## Calculated elastic constant C12 and longitudinal speed of sound for crystals of space group P-6m2

Below are elastic constant C12 and longitudinal speed of sound of 9 crystals of space group P-6m2. None of the values is measured. They were computed in MACE with MACE-MPA-0.

| crystal | C12 (GPa) | longitudinal speed of sound (km/s) |
|---|---|---|
| PtRu5 | 204.9 | 6.364 |
| Lu2ScAlO6 | 128.2 | 6.129 |
| Mn2Co2SiGe | 137.7 | 5.608 |
| In2CuGeO6 | 149.3 | 5.569 |
| Lu2GaInO6 | 126.4 | 5.561 |
| ZnIn2SiO6 | 150.6 | 4.721 |
| HfWN2 | 117.7 | 4.600 |
| Ca4As2Se | 35.2 | 4.566 |
| InNiSn2 | 50.0 | 3.267 |

The longitudinal speed of sound and the elastic constant C12 tend to rise together. Crystals with a higher longitudinal speed of sound mostly have a higher elastic constant C12. Compare Lu2ScAlO6 with ZnIn2SiO6. The longitudinal speed of sound of Lu2ScAlO6 is higher, at 6.129 km/s against 4.721 km/s. The elastic constant C12 of Lu2ScAlO6 is lower, at 128.2 GPa against 150.6 GPa. This breaks the trend.